Calculations with PET-OMAD-S in UPET 0.3.1 gave the distance to the site's neighbours, substitution energy and change in volume per atom of 19 palladium-doped crystals. The table below shows the results.

```
crystal	crystal structure	defect	mean distance to neighbours (Å)	substitution energy (eV)	change in volume (%)
ZrAg	P4/nmm	Pd-doped, cell of 32 atoms	3.075	-0.98	-0.432
BaCu2As2	I4/mmm	Pd-doped, cell of 25 atoms	2.510	-0.59	0.395
Rh	fcc	Pd-doped, cell of 27 atoms	2.694	0.25	0.315
WSi2	I4/mmm	Pd-doped, cell of 27 atoms	2.650	1.73	0.615
PtMo3	Pm-3n	Pd-doped, cell of 32 atoms	2.766	0.72	-0.073
HfN	rock salt	Pd-doped, cell of 32 atoms	2.402	4.47	0.801
Li2NbOsO6	R3	Pd-doped, cell of 40 atoms	2.117	4.60	1.426
InCu2Ag3	P-6m2	Pd-doped, cell of 24 atoms	2.862	-0.17	-0.706
Pt3Ru2	R-3m	Pd-doped, cell of 35 atoms	2.764	-0.12	-0.138
MgCu4Sn	F-43m	Pd-doped, cell of 24 atoms	2.565	-0.52	1.405
NiPt4Si5	P3m1	Pd-doped, cell of 30 atoms	2.559	0.35	-0.058
AlCu3Ag3Sn	Pm	Pd-doped, cell of 32 atoms	2.808	-0.94	0.398
Ir	fcc	Pd-doped, cell of 27 atoms	2.728	0.36	0.090
Cu3SbSe4	I-42m	Pd-doped, cell of 32 atoms	2.436	0.33	0.748
Al5Ag	C2/m	Pd-doped, cell of 36 atoms	2.799	-1.50	-1.025
Ti6AuIr	Pm-3	Pd-doped, cell of 32 atoms	2.795	0.14	-0.308
Pt	fcc	Pd-doped, cell of 27 atoms	2.760	-0.15	-0.159
TiPt3	P6_3/mmc	Pd-doped, cell of 32 atoms	2.753	0.18	-0.098
Al2NiAgRu	I4mm	Pd-doped, cell of 25 atoms	2.679	-1.24	0.425
```

The change in volume per atom of Pd-doped Li2NbOsO6 is 1.426 %. This is the largest value in the table. The change in volume per atom of Pd-doped Al5Ag is the smallest, at -1.025 %. The distance to the site's neighbours and the change in volume per atom tend to move in opposite directions. A larger distance to the site's neighbours usually goes with a smaller change in volume per atom.

Pd-doped AlCu3Ag3Sn and Pd-doped TiPt3 are an exception. Pd-doped AlCu3Ag3Sn has the larger distance to the site's neighbours (2.808 Å against 2.753 Å). Yet its change in volume per atom is larger, at 0.398 % against -0.098 %. A similar distance to the site's neighbours does not mean a similar change in volume per atom. Pd-doped AlCu3Ag3Sn and Pd-doped Al5Ag have a distance to the site's neighbours of 2.808 Å and 2.799 Å, but a change in volume per atom of 0.398 % and -1.025 %. The mean change in volume per atom is -0.268 % for the 5 crystals that contain silver. It is 0.354 % for the rest.